## Calculated substitution energy and change in volume per atom for point defects in crystals that contain silver

What follows is a table of 12 point defects in crystals that contain silver. The substitution energy and change in volume per atom in it were calculated at the PBE level with VASP.

```
crystal     crystal structure                      defect  substitution energy (eV)  change in volume (%)
Cu3Ag3N2                P-4m2  Cd-doped, cell of 32 atoms                      0.43                  1.81
AlAgTe2                   R3m  Sn-doped, cell of 28 atoms                      0.14                  1.73
Al5CoAg2                P-3m1  Ge-doped, cell of 32 atoms                      0.38                  0.52
LaAgPbSb               P4/nmm  Zn-doped, cell of 32 atoms                     −0.14                 −0.29
Ca4Ag2PbBi               R-3m  Pd-doped, cell of 32 atoms                     −0.23                 −0.70
Ag                        fcc  Au-doped, cell of 27 atoms                     −0.20                 −0.03
AlAg                     P2/m  Au-doped, cell of 32 atoms                     −0.27                  0.07
Ta2Al5Ag               P4/mmm  Pb-doped, cell of 32 atoms                     −0.09                  1.09
AlGaAg2Te4                I-4  Si-doped, cell of 32 atoms                      1.83                  0.52
Ag3SbS3                   R3c  Mg-doped, cell of 28 atoms                     −0.95                 −0.25
InAgSe2                 I-42d  Sn-doped, cell of 32 atoms                      0.76                  0.72
CuAgS                    Cmcm  Zn-doped, cell of 24 atoms                      0.41                  3.14
```

Change in volume per atom and substitution energy broadly move in the same direction in this set: a larger change in volume per atom tends to come with a higher substitution energy. Compare Sn-doped AlAgTe2 with Si-doped AlGaAg2Te4. Although Sn-doped AlAgTe2 has the larger change in volume per atom, 1.73 % against 0.52 %, its substitution energy of 0.14 eV is lower than that of Si-doped AlGaAg2Te4, 1.83 eV.

Au-doped AlAg and Zn-doped LaAgPbSb are also an exception. The change in volume per atom of Au-doped AlAg (0.07 %) is larger than that of Zn-doped LaAgPbSb (−0.29 %), and still the substitution energy of Au-doped AlAg (−0.27 eV) is lower than the −0.14 eV of Zn-doped LaAgPbSb. If you sort by substitution energy, Si-doped AlGaAg2Te4 comes out on top with 1.83 eV and Mg-doped Ag3SbS3 at the bottom with −0.95 eV. Note on conventions: neutral defects only, and energies relative to the pure elements as the source or sink of atoms.